## Table of refractive index and effective electron mass for crystals of three elements

Below are refractive index and effective electron mass for 18 crystals of three elements. They come from calculations with LDA, carried out in VASP 6.6.1. Before these calculations, all structures were relaxed with r2SCAN.

| crystal | long-wavelength refractive index | electron mass (mₑ) |
|---|---|---|
| Mg6Se5S (P-62m) | 2.560 | 0.14 |
| ScIn3O6 (R3) | 2.196 | 0.27 |
| Al4AsP3 (Amm2) | 2.941 | 0.30 |
| CaPbO3 (R-3) | 2.182 | 0.34 |
| HfSiS4 (I4_1/amd) | 2.959 | 0.34 |
| HfZnO3 (R-3) | 2.172 | 0.40 |
| B2PN (R3m) | 2.770 | 0.40 |
| Mg6SeS5 (P-62m) | 2.396 | 0.40 |
| HfGeO4 (I4_1/amd) | 2.072 | 0.45 |
| CaMgC4 (Cmmm) | 1.980 | 0.47 |
| BaMgC4 (Cmmm) | 1.893 | 0.54 |
| RbPF6 (R-3) | 1.397 | 0.57 |
| ZnCO3 (R-3c) | 1.864 | 0.68 |
| LiYS2 (I-42d) | 2.105 | 0.81 |
| RbAsF6 (R-3) | 1.429 | 0.82 |
| Si3CO8 (C2/m) | 2.052 | 0.84 |
| LaCuO2 (P6_3/mmc) | 2.193 | 0.92 |
| MgHfO3 (R-3) | 1.990 | 1.97 |

- On the whole, the refractive index falls as the effective electron mass rises: where the effective electron mass is larger, the refractive index is mostly lower.
- The tendency does not hold for LaCuO2 and CaMgC4. Although LaCuO2 has the larger effective electron mass, 0.92 mₑ compared with 0.47 mₑ, its refractive index of 2.193 is higher than the 1.980 of CaMgC4.
- MgHfO3 and RbPF6 form another exception: MgHfO3 has the larger effective electron mass (1.97 mₑ against 0.57 mₑ), yet its refractive index, 1.990, is higher than the 1.397 of RbPF6.
- Of all entries, HfSiS4 shows the highest refractive index (2.959) and RbPF6 the lowest (1.397).
- The 4 crystals that contain sulfur have a mean refractive index of 2.505, the others one of 2.081.